# Films that contain hydrogen and their calculated minimum direct gap, surface energy and ionisation energy

Calculated values of the minimum direct gap, surface energy and ionisation energy for 12 films that contain hydrogen are summarized below. The calculations used r2SCAN as implemented in VASP 6.6.1.

<table>
<tr><th>crystal</th><th>crystal structure</th><th>film</th><th>minimum direct gap (eV)</th><th>surface energy (J/m²)</th><th>ionisation energy (eV)</th></tr>
<tr><td>InHO2(100)</td><td>Pmn2_1</td><td>6.7 Å</td><td>2.27</td><td>1.296</td><td>6.914</td></tr>
<tr><td>AgHF2(11-20)</td><td>R-3m</td><td>7.4 Å</td><td>2.35</td><td>0.242</td><td>6.259</td></tr>
<tr><td>KH2N(100)</td><td>P4_2/ncm</td><td>9.9 Å</td><td>2.55</td><td>0.138</td><td>3.836</td></tr>
<tr><td>NaHO(010)</td><td>P2_1/m</td><td>5.1 Å</td><td>3.09</td><td>0.578</td><td>4.438</td></tr>
<tr><td>CsH(110)</td><td>CsCl type</td><td>10.5 Å</td><td>3.29</td><td>0.195</td><td>3.021</td></tr>
<tr><td>CdHClO(11-20)</td><td>P6_3mc</td><td>9.1 Å</td><td>3.50</td><td>0.486</td><td>7.281</td></tr>
<tr><td>SrH2(001)</td><td>Pnma</td><td>10.8 Å</td><td>3.71</td><td>0.607</td><td>4.579</td></tr>
<tr><td>Ca3H2I4(100)</td><td>I4/mmm</td><td>8.9 Å</td><td>3.75</td><td>0.147</td><td>6.600</td></tr>
<tr><td>CaH2(010)</td><td>Pnma</td><td>3.5 Å</td><td>4.21</td><td>0.612</td><td>5.741</td></tr>
<tr><td>LiH(001)</td><td>rock salt</td><td>4.0 Å</td><td>4.38</td><td>0.383</td><td>4.314</td></tr>
<tr><td>NaH(001)</td><td>rock salt</td><td>14.3 Å</td><td>4.45</td><td>0.255</td><td>4.434</td></tr>
<tr><td>H4NF(10-10)</td><td>P6_3mc</td><td>3.8 Å</td><td>6.60</td><td>0.184</td><td>6.970</td></tr>
</table>

The minimum direct gap ranges from 2.27 eV for InHO2(100) to 6.60 eV for H4NF(10-10). The minimum direct gap does not follow the surface energy in any evident way here.